### Table: maximum shift of a host atom and outward shift of the neighbours for point defects in crystals that contain tin

Each row of the table is one of 14 point defects in crystals that contain tin. The maximum shift of a host atom and outward shift of the neighbours are given for each. The calculations used GFN1-xTB and were run in tblite.

| crystal | crystal structure | defect | max. shift of a host atom (Å) | mean outward shift of neighbours (Å) |
|---|---|---|---|---|
| SiSn | R-3m | Sn vacancy (next to 3 Si and 1 Sn), cell of 31 atoms | 0.891 | -0.79 |
| Ge3Sn | P-4m2 | Ge vacancy (next to 2 Ge and 2 Sn), cell of 31 atoms | 0.558 | -0.29 |
| Si5SnC6 | P3m1 | C vacancy (site 4 of 6), cell of 47 atoms | 0.495 | -0.16 |
| Si4SnC5 | I-4 | Sn-on-C antisite (next to 4 Si), cell of 40 atoms | 0.443 | 0.44 |
| SiGeSn | P3m1 | Sn-on-Si antisite (next to 4 Sn), cell of 24 atoms | 0.361 | 0.18 |
| Si3GeSnC3 | P3m1 | Si vacancy (next to 4 C), cell of 31 atoms | 0.263 | 0.19 |
| Si2GeSn | P3m1 | Sn-on-Si antisite (next to 3 Ge and 1 Si), cell of 32 atoms | 0.221 | 0.16 |
| Si3Sn | P-4m2 | Sn-on-Si antisite (next to 4 Si), cell of 32 atoms | 0.217 | 0.22 |
| Si7Sn | P-43m | Sn-on-Si antisite (next to 4 Si), cell of 32 atoms | 0.205 | 0.20 |
| SiGe2Sn | P3m1 | Ge-on-Sn antisite (next to 4 Ge), cell of 32 atoms | 0.189 | -0.14 |
| SiSn3 | P-4m2 | Si-on-Sn antisite (next to 4 Sn), cell of 32 atoms | 0.176 | -0.17 |
| Ge7Sn | Amm2 | Sn-on-Ge antisite (site 5 of 5), cell of 32 atoms | 0.137 | 0.13 |
| Si2Ge3Sn | P3m1 | Si-on-Ge antisite (next to 4 Si), cell of 24 atoms | 0.047 | -0.05 |
| SiGeSn2 | P-4m2 | Si-on-Ge antisite, +0.5% biaxial strain in the (001) plane, cell of 32 atoms | 0.029 | -0.03 |

For the Sn vacancy in SiSn the maximum shift of a host atom is 0.891 Å. No crystal in the table goes above that. For the Si-on-Ge antisite in SiGeSn2 it is 0.029 Å, and none goes below. Now compare maximum shift of a host atom and outward shift of the neighbours. In this table there is no clear relation between them.